**Summary of computed Debye temperature and maximum zone-centre phonon frequency without LO shift for crystals of space group Pnma**

The table lists the Debye temperature and maximum zone-centre phonon frequency without LO shift of 18 crystals of space group Pnma, calculated with PBEsol in VASP.

```
crystal  elastic Debye temperature (K)  max. phonon at Γ, no LO shift (cm⁻¹)
TiB                                978                                 787.3
MgGeO3                             741                                 728.0
NiB                                681                                 790.0
TiSi                               667                                 465.6
MoP                                561                                 414.1
YGaO3                              557                                 649.8
HfNiSi                             450                                 406.6
LiZnF3                             436                                 500.1
HfWSi                              385                                 420.6
HfPtSi                             372                                 395.7
TiCu                               368                                 281.8
Mg2Ge                              334                                 290.7
AlPt                               302                                 329.6
Sr2Si                              238                                 230.6
AgAsS                              192                                 381.1
BaBr2                              152                                 133.1
TlAgS                              142                                 276.9
CsBaBr3                            118                                 146.9
```

When the crystals were compared pairwise, the one with the higher Debye temperature usually also had the higher maximum zone-centre phonon frequency without LO shift. Compared with LiZnF3, MoP had a higher Debye temperature (561 K against 436 K) but a lower maximum zone-centre phonon frequency without LO shift (414.1 cm⁻¹ against 500.1 cm⁻¹), contrary to the trend. Another exception concerned TiCu and AgAsS. The Debye temperature of TiCu, 368 K, was higher than the 192 K of AgAsS, whereas its maximum zone-centre phonon frequency without LO shift, 281.8 cm⁻¹, was lower than the 381.1 cm⁻¹ found for AgAsS. For the 3 crystals that contain titanium, the Debye temperature averaged 671 K. The other crystals averaged 377 K. Of the crystals in the table, TiB had the highest Debye temperature (978 K) and CsBaBr3 the lowest Debye temperature (118 K).